# Table of mean nearest-neighbour distance and band gap for crystals of space group Amm2

Calculations with WC in SIESTA 5.4.2 were carried out for 10 crystals of space group Amm2, and the resulting mean nearest-neighbour distance and band gap are collected below.

```
crystal     mean nearest-neighbour distance (Å)  band gap (eV)
Ta3VS10                                    2.24            0.3
AlGa7Pt4                                   2.57            0.0
In4Sb3As                                   2.75            0.0
Ta3VSe10                                   2.36            0.2
NiPd5Ge3                                   2.47            0.0
In4Sb3P                                    2.71            0.0
ZnAl4Ag2Pd                                 2.64            0.0
BaSrTi2O6                                  2.09            1.8
ScTaPb2O6                                  2.06            2.6
Ta3VO10                                    1.82            1.9
```

A larger band gap mostly goes with a smaller mean nearest-neighbour distance. One departure from this is found for ScTaPb2O6 compared with Ta3VO10. The band gap is larger for ScTaPb2O6 (2.6 eV against 1.9 eV), but the mean nearest-neighbour distance is larger (2.06 Å against 1.82 Å). Among the 3 crystals that contain oxygen, the band gap averages 2.1 eV, against 0.1 eV among the others. Each step down the group lowers the band gap, as the series Ta3VO10 1.9 eV, Ta3VS10 0.3 eV, Ta3VSe10 0.2 eV shows.

Band gaps from WC usually fall below the measured values.